The table lists the change in volume per atom, distance to the site's neighbours and maximum gap near the Fermi level of 10 point defects in crystals that contain silicon, calculated with PBE in GPAW 26.7.0.

| crystal | crystal structure | defect | change in volume (%) | mean distance to neighbours (Å) | max. gap near the Fermi level (eV) |
|---|---|---|---|---|---|
| Si5Ge | P-3m1 | As-doped, cell of 48 atoms | −0.21 | 2.4491 | 0.34 |
| Si4Ge | Cm | 25% Ga | 0.37 | 2.4456 | 0.35 |
| ZrSiC2 | P3m1 | 11.1% Ga | 1.16 | 2.1451 | 0.37 |
| SiGe | C2/c | Sb-doped, cell of 32 atoms | 2.49 | 2.6300 | 0.46 |
| VCoSi | half-Heusler | Ga-doped, cell of 24 atoms | 0.97 | 2.4090 | 0.51 |
| SiSnC2 | R3m | Pb-doped, cell of 28 atoms | 3.63 | 2.2984 | 1.18 |
| TiSiO4 | Cmmm | 12.5% F | 2.06 | 2.0900 | 1.59 |
| SiGeN2O | Cm | Cl-doped, cell of 30 atoms | 3.05 | 2.3369 | 2.62 |
| Si2N2O | Cmc2_1 | As-doped, cell of 30 atoms | 2.74 | 2.2962 | 2.78 |
| SiO2 | I4_1/amd | 12.5% N | 1.48 | 1.8352 | 3.91 |

The maximum gap near the Fermi level ranges from 0.34 eV for As-doped Si5Ge to 3.91 eV for SiO2 with 12.5% N. In most cases, a crystal with a larger maximum gap near the Fermi level has a smaller distance to the site's neighbours.

Cl-doped SiGeN2O goes against this tendency. Its maximum gap near the Fermi level is larger than that of ZrSiC2 with 11.1% Ga (2.62 eV against 0.37 eV), yet its distance to the site's neighbours, 2.3369 Å, is larger than the 2.1451 Å of ZrSiC2 with 11.1% Ga. Compare Sb-doped SiGe and Si4Ge with 25% Ga as well. The maximum gap near the Fermi level of Sb-doped SiGe (0.46 eV) is larger than that of Si4Ge with 25% Ga (0.35 eV), while the distance to the site's neighbours of Sb-doped SiGe is larger, with 2.6300 Å against 2.4456 Å. For the 4 crystals that contain oxygen, the maximum gap near the Fermi level averages 2.73 eV. The other crystals average 0.54 eV.